Using PBE in the unnamed code, we calculated the density and maximum atomic spin moment of 12 crystals that contain iron, and the results are listed below.

| crystal | structure | density (g/cm³) | max. spin moment of an atom (μB) |
|---|---|---|---|
| FeAuTeO | Cmme | 8.510 | 3.168 |
| GaFe3C | Pm-3m | 7.786 | 1.071 |
| Fe2CoNi5 | Pmmm | 8.666 | 2.845 |
| MnFe2Ni5 | Pmmm | 8.335 | 3.158 |
| Fe2CoNi2 | Cm | 8.480 | 2.664 |
| MnFeAs | P-62m | 7.903 | 2.999 |
| MnFeB8 | P2/m | 4.539 | 0.504 |
| FeSb2 | Pnnm | 7.996 | 1.095 |
| V3Fe3Sn2 | P-6m2 | 7.865 | 2.028 |
| MnFeCoNi2 | Pm | 8.254 | 3.008 |
| FeCoB2 | P2_1/m | 7.215 | 1.052 |
| Fe7NiN2 | P4/mmm | 7.354 | 2.964 |

For maximum atomic spin moment, the extremes are FeAuTeO (3.168 μB), with the largest value, and MnFeB8 (0.504 μB), with the smallest value. A larger maximum atomic spin moment mostly comes with a higher density in this table, though not in every case. Counterexample: Fe7NiN2, maximum atomic spin moment 2.964 μB, density 7.354 g/cm³, against FeSb2, maximum atomic spin moment 1.095 μB, density 7.996 g/cm³. The maximum atomic spin moment is larger for Fe7NiN2, the density lower. Likewise, the maximum atomic spin moment of MnFe2Ni5 (3.158 μB) is larger than that of Fe2CoNi5 (2.845 μB), yet the density of MnFe2Ni5 is lower, at 8.335 g/cm³ against 8.666 g/cm³. A mean maximum atomic spin moment of 2.928 μB applies to the 5 crystals that contain nickel, against 1.702 μB for all other entries.